All the values in the table below come from calculations, not measurements: PBEsol in CP2K was used to work out the band gap, electron affinity and ionisation energy of 12 films with (001) faces. These calculations start from crystal structures that had been relaxed with another method, namely PBE.

| crystal | crystal structure | film | band gap (eV) | electron affinity (eV) | ionisation energy (eV) |
|---|---|---|---|---|---|
| SrMoO4(001) | I4_1/a | 12.2 Å | 3.6 | 3.546 | 7.18 |
| ScAlO3(001) | C2/m | 17.3 Å | 3.3 | 3.137 | 6.48 |
| ZrHfO4(001) | P2_1/c | 8.1 Å | 3.3 | 3.153 | 6.47 |
| HfO2(001) | Pbca | 5.1 Å | 3.2 | 4.150 | 7.32 |
| LuTaO4(001) | P2/c | 7.9 Å | 3.1 | 3.231 | 6.33 |
| Ba2HfO4(001) | I4/mmm | 20.3 Å | 3.0 | 0.754 | 3.70 |
| TiO2(001) | C2/m | 12.7 Å | 2.5 | 4.654 | 7.10 |
| MgTi2O5(001) | Cmcm | 10.1 Å | 2.1 | 4.136 | 6.28 |
| RbBiO2(001) | C2/c | 12.6 Å | 1.9 | 2.391 | 4.34 |
| Na3PSe4(001) | P-42_1c | 11.2 Å | 1.4 | 4.020 | 5.46 |
| NaMgAs(001) | P4/nmm | 21.6 Å | 0.9 | 2.223 | 3.09 |
| SnSe(001) | rock salt | 6.0 Å | 0.7 | 3.571 | 4.24 |

In most cases, a crystal whose band gap is larger also has a higher ionisation energy. Not every pair follows this. The ionisation energy of Ba2HfO4(001) (3.70 eV) is lower than that of Na3PSe4(001) (5.46 eV), even though Ba2HfO4(001) has a larger band gap, 3.0 eV against 1.4 eV. The same thing happens with ZrHfO4(001) and TiO2(001). Although ZrHfO4(001) has a larger band gap than TiO2(001) (3.3 eV versus 2.5 eV), its ionisation energy is lower (6.47 eV versus 7.10 eV). The largest band gap in this table is that of SrMoO4(001), 3.6 eV, while the smallest is that of SnSe(001), 0.7 eV. Among the crystals in the table, 9 contain oxygen. Their mean band gap is 2.9 eV, whereas the mean for the others is 1.0 eV.